Each row of the table is one of 17 crystals of space group Amm2 that contain carbon. The columns hold formation energy and volume per atom, and these were computed in VASP 6.6.1 with PBE.

| crystal | formation energy (eV/atom) | volume per atom (Å³) |
|---|---|---|
| VMn3Mo2C4 | 0.156 | 9.32 |
| LiBC5 | −0.238 | 9.34 |
| NaCo3C | 0.329 | 11.14 |
| Cr2NiAsC | −0.066 | 11.27 |
| TaNb4C3N2 | −0.620 | 11.31 |
| Hf3Nb5C5N3 | −1.013 | 11.49 |
| Hf3Nb5C7N | −0.872 | 11.63 |
| Zr3Hf2TiC2N4 | −1.488 | 11.93 |
| Nb7WCN5 | −0.829 | 11.99 |
| YNiC2 | −0.409 | 12.25 |
| Zr3HfC3N | −1.191 | 12.72 |
| KB2C6 | −0.079 | 14.04 |
| Cu3TeC | 0.604 | 14.11 |
| Ga3Pt3BC | 0.341 | 15.45 |
| Si5SnC2 | 0.377 | 16.08 |
| LaYRe4Si2C2 | −0.454 | 16.14 |
| In3Pt3BC | 0.252 | 21.47 |

We find no clear trend connecting volume per atom and formation energy for these crystals. For the volume per atom, the two ends of the range are In3Pt3BC and VMn3Mo2C4. In3Pt3BC sits at the top with 21.47 Å³, and VMn3Mo2C4 sits at the bottom with 9.32 Å³. Compare NaCo3C with TaNb4C3N2. With a volume per atom of 11.14 Å³ and 11.31 Å³, the two are close. With a formation energy of 0.329 eV/atom and −0.620 eV/atom, they are not. The 4 crystals that contain boron have a mean volume per atom of 15.07 Å³. For the rest, the mean is 12.41 Å³.